Survey of density and volume per atom across crystals that contain molybdenum

The density and volume per atom tabulated here were calculated for 6 crystals that contain molybdenum. The calculations used LDA and were run in GPAW. The column for mean atomic mass follows from each formula alone and is independent of the calculations.

| crystal | mean atomic mass (u) | density (g/cm³) | volume per atom (Å³) |
|---|---|---|---|
| Al5Mo (P6_322) | 38 | 4.308 | 14.83 |
| WMoTe2SeS (P3m1) | 108 | 8.640 | 20.69 |
| W2MoSi5Ge (Fmm2) | 75 | 9.333 | 13.38 |
| WMoSi2Ge2 (P4mm) | 80 | 9.624 | 13.84 |
| IrMoSi (half-Heusler) | 105 | 10.965 | 15.96 |
| PtMo3 (Pm-3n) | 121 | 13.469 | 14.88 |

The mean atomic mass and the volume per atom broadly rise together: entries whose mean atomic mass is higher mostly have a volume per atom that is larger too. One departure from the trend involves W2MoSi5Ge and Al5Mo. The mean atomic mass is 75 u for W2MoSi5Ge and 38 u for Al5Mo, whereas the volume per atom is 13.38 Å³ and 14.83 Å³ respectively, so the volume per atom of W2MoSi5Ge is smaller despite its higher mean atomic mass. A mean volume per atom of 14.39 Å³ is found for the 3 crystals that contain silicon, and one of 16.80 Å³ for those that do not. The volume per atom ranges from 13.38 Å³ for W2MoSi5Ge up to 20.69 Å³ for WMoTe2SeS.